Calculated defect formation energy, outward shift of the neighbours and maximum shift of a host atom of point defects in crystals that contain vanadium

For 8 point defects in crystals that contain vanadium, the table shows defect formation energy, outward shift of the neighbours and maximum shift of a host atom. These are results of PET-OMat-S calculations run in UPET.

```
crystal	crystal structure	defect	defect formation energy (eV)	mean outward shift of neighbours (Å)	max. shift of a host atom (Å)
V15Ru	Pm-3m	V vacancy (site 3 of 4), cell of 31 atoms	2.66	-0.06	0.064
TiVGe4	F222	Ti vacancy, cell of 35 atoms	2.66	-0.06	0.138
VPt2Si3	Pmc2_1	Pt vacancy (next to 2 Pt, 5 Si and 3 V), cell of 23 atoms	2.40	-0.07	0.200
VCu3S4	I-42m	Cu vacancy (site 1 of 2), cell of 31 atoms	0.75	0.01	0.063
ZrHfV4	F-43m	Zr-on-V antisite, cell of 24 atoms	0.67	0.11	0.117
VCu3Se4	P-43m	Cu vacancy, cell of 31 atoms	0.66	-0.09	0.096
HfV2Si	Heusler	V vacancy, cell of 31 atoms	0.33	-0.08	0.247
TiNb2VN4	P-3m1	Nb-on-V antisite, cell of 32 atoms	0.22	0.05	0.059
```

The maximum shift of a host atom and the defect formation energy show no obvious connection here. All defects are taken as neutral, with energies referred to the pure elements as the source and sink of atoms.